Crystals of two elements: minimum direct gaps

This entry collects minimum direct gaps of 16 crystals of two elements. We calculated everything with WC, using FLEUR. The structures used here were relaxed with PBEsol first. For the mean atomic mass, the formula is all we need, so it isn't a result of the calculations.

| crystal | structure | minimum direct gap (eV) | mean atomic mass (u) |
|---|---|---|---|
| Li2O | Pn-3m | 3.16 | 9.96 |
| LiF | rock salt | 9.07 | 12.97 |
| Si3N4 | I-43d | 4.14 | 20.04 |
| AlN | zinc blende | 4.08 | 20.49 |
| LiCl | wurtzite | 5.88 | 21.20 |
| Sc2O3 | P-3m1 | 3.91 | 27.58 |
| LiBr | rock salt | 4.97 | 43.42 |
| SrCl2 | fluorite | 5.41 | 52.84 |
| Na2Te | antifluorite | 2.03 | 57.86 |
| La2O3 | P-3m1 | 3.86 | 65.16 |
| SiGe5 | I-4m2 | 0.34 | 65.21 |
| GaAs | zinc blende | 0.36 | 72.32 |
| InP | wurtzite | 0.61 | 72.90 |
| MgTe | zinc blende | 2.33 | 75.95 |
| MgTe3 | P-42_1m | 0.60 | 101.78 |
| PbS | rock salt | 0.19 | 119.63 |

There is a general tendency for a larger minimum direct gap to come with a lower mean atomic mass. Not every pair follows it. For SrCl2 the minimum direct gap is 5.41 eV and for Li2O it is 3.16 eV, but the mean atomic mass of SrCl2 (52.84 u) is higher than that of Li2O (9.96 u).